**Minimum optical phonon frequency and volume per atom of selected crystals that contain sulfur**

All values below are calculated results, not measurements: minimum optical phonon frequency and volume per atom of 10 crystals that contain sulfur, obtained with rVV10 using the unnamed plane-wave code.

```
crystal           min. optical phonon at Γ (cm⁻¹)  volume per atom (Å³)
ScGe2SbS5 (P3m1)                           -41.66                 22.20
InGeSb3S7 (P3m1)                           -29.93                 24.04
InS (R3m)                                   45.11                 27.24
AgBP2S6 (C2)                                47.71                 21.12
HgSnS2 (Pm)                                 35.14                 23.62
As2S3 (C2/m)                                57.39                 22.32
Hf2TeSe2S (P3m1)                            20.81                 26.29
HfTiSe2S2 (P2/m)                          -124.00                 22.76
TaTeS (P-6m2)                               18.60                 23.53
GeS (Pnma)                                  41.11                 22.21
```

Of all entries, As2S3 has the highest minimum optical phonon frequency, at 57.39 cm⁻¹. HfTiSe2S2 has the lowest, at -124.00 cm⁻¹. Sorted by volume per atom, the minimum optical phonon frequency values are scattered without a clear pattern.

A negative phonon frequency here is the usual way of writing an imaginary one. It indicates that the structure is not stable in this form.